Distance to the site's neighbours, gap between filled and empty levels and substitution energy of tellurium-doped crystals from calculation

The table lists the distance to the site's neighbours, gap between filled and empty levels and substitution energy of 10 tellurium-doped crystals, calculated with r2SCAN in the unnamed plane-wave code.

| crystal | crystal structure | defect | mean distance to neighbours (Å) | gap between filled and empty levels (eV) | substitution energy (eV) |
|---|---|---|---|---|---|
| Ge3N4 | P6_3/m | Te-doped, cell of 28 atoms | 2.0942 | 1.3 | 5.2 |
| SrTiO3 | I4/mcm | Te-doped, cell of 40 atoms | 2.1011 | 0.3 | 9.0 |
| ZnO | wurtzite | Te-doped, cell of 36 atoms | 2.3359 | 0.5 | 4.7 |
| In2Ge2O7 | Fd-3m | Te-doped, cell of 44 atoms | 2.4360 | 0.4 | 8.1 |
| Mg2Si2AsP3 | C2 | Te-doped, cell of 64 atoms | 2.7132 | 0.0 | 1.3 |
| AlInAsP | Pmm2 | Te-doped, cell of 32 atoms | 2.7940 | 0.0 | 1.4 |
| SnS2 | Fd-3m | Te-doped, cell of 48 atoms | 2.8614 | 1.2 | 0.9 |
| CdSe | rock salt | Te-doped, cell of 54 atoms | 2.9494 | 0.0 | 0.7 |
| Na3ClO | Pm-3m | Te-doped, cell of 40 atoms | 3.1824 | 0.0 | 3.0 |
| La4BiSb3 | Pm-3m | Te-doped, cell of 32 atoms | 3.3099 | 0.0 | -1.6 |

As a tendency, the distance to the site's neighbours is smaller for the crystals with a larger gap between filled and empty levels. The tendency fails for Te-doped SnS2 and Te-doped SrTiO3. Although Te-doped SnS2 has the larger gap between filled and empty levels, 1.2 eV against 0.3 eV, its distance to the site's neighbours of 2.8614 Å is larger than the 2.1011 Å of Te-doped SrTiO3. The defects are neutral, and their energies refer to atoms exchanged with the pure elements.